For 12 cadmium-doped crystals we compute the substitution energy, distance to the site's neighbours, density of states near the Fermi level and change in volume per atom with LDA in VASP. The table gives the values.

```
crystal      crystal structure                                                               defect  substitution energy (eV)  mean distance to neighbours (Å)  DOS within 0.4 eV of the Fermi level (states/eV per atom)  change in volume (%)
Li                         hcp                                           Cd-doped, cell of 48 atoms                      -0.8                            2.908                                                       0.46                  -1.5
In                      I4/mmm                                           Cd-doped, cell of 27 atoms                       0.1                            3.235                                                       0.42                  -0.6
BaMg14Ga                  Amm2                                           Cd-doped, cell of 32 atoms                      -0.2                            3.142                                                       0.47                  -0.6
Al2In2Sb3As                R3m                                           Cd-doped, cell of 32 atoms                       0.4                            2.703                                                       0.11                  -0.5
Ti3Hg               Cu3Au type                                           Cd-doped, cell of 32 atoms                       0.6                            2.851                                                       1.31                   0.0
TiTaAl6                   Cmmm  Cd-doped, +1.5% biaxial strain in the (001) plane, cell of 32 atoms                       1.1                            2.853                                                       0.35                   0.7
Al4CuPt                   I422                                           Cd-doped, cell of 24 atoms                       0.8                            3.001                                                       0.36                   1.2
AlCu6Ir                   R-3m                                           Cd-doped, cell of 32 atoms                       1.1                            2.552                                                       0.48                   1.3
AlRh3                 P6_3/mmc                                           Cd-doped, cell of 24 atoms                       2.4                            2.712                                                       0.98                   1.5
LiZrSiP                 P4/nmm                                           Cd-doped, cell of 32 atoms                       1.5                            2.563                                                       0.23                   1.6
Al5GaPN5                  P3m1                                           Cd-doped, cell of 36 atoms                       2.9                            2.194                                                       0.03                   2.2
Sc2VN3                   P-3m1                                           Cd-doped, cell of 24 atoms                       5.2                            2.244                                                       0.32                   4.1
```

Sorting by substitution energy, we find that the change in volume per atom mostly rises along with it. A case that does not fit is the comparison of Cd-doped TiTaAl6 (substitution energy 1.1 eV, change in volume per atom 0.7 %) with Cd-doped Al4CuPt (substitution energy 0.8 eV, change in volume per atom 1.2 %), where the higher substitution energy is accompanied by a smaller change in volume per atom. Cd-doped Sc2VN3 gives the highest substitution energy, 5.2 eV. At the other end, Cd-doped Li gives -0.8 eV.

The defect energies refer to neutral defects, with atoms exchanged with the pure elements.